This table contains calculated density and volume per atom for 9 crystals of space group Pm-3m. Method: LDA. Program: the unnamed code. Mean atomic masses are taken from the formulas, not from the calculations.

```json
[
  {"crystal": "Ta", "mean atomic mass (u)": 180.95, "density (g/cm³)": 15.5, "volume per atom (Å³)": 19.3},
  {"crystal": "Hf", "mean atomic mass (u)": 178.49, "density (g/cm³)": 13.2, "volume per atom (Å³)": 22.5},
  {"crystal": "Pd", "mean atomic mass (u)": 106.42, "density (g/cm³)": 10.8, "volume per atom (Å³)": 16.4},
  {"crystal": "In", "mean atomic mass (u)": 114.82, "density (g/cm³)": 7.3, "volume per atom (Å³)": 26.2},
  {"crystal": "F", "mean atomic mass (u)": 19.00, "density (g/cm³)": 3.5, "volume per atom (Å³)": 9.1},
  {"crystal": "Sc", "mean atomic mass (u)": 44.96, "density (g/cm³)": 3.2, "volume per atom (Å³)": 23.0},
  {"crystal": "Si", "mean atomic mass (u)": 28.09, "density (g/cm³)": 3.0, "volume per atom (Å³)": 15.6},
  {"crystal": "B", "mean atomic mass (u)": 10.81, "density (g/cm³)": 2.8, "volume per atom (Å³)": 6.5},
  {"crystal": "Al", "mean atomic mass (u)": 26.98, "density (g/cm³)": 2.3, "volume per atom (Å³)": 19.3}
]
```

The largest volume per atom in the table belongs to In (26.2 Å³), the smallest volume per atom to B (6.5 Å³). Crystals with a larger volume per atom tend to have a higher mean atomic mass. An exception is Sc: its volume per atom is larger than that of Ta (23.0 Å³ against 19.3 Å³), but its mean atomic mass is lower (44.96 u against 180.95 u).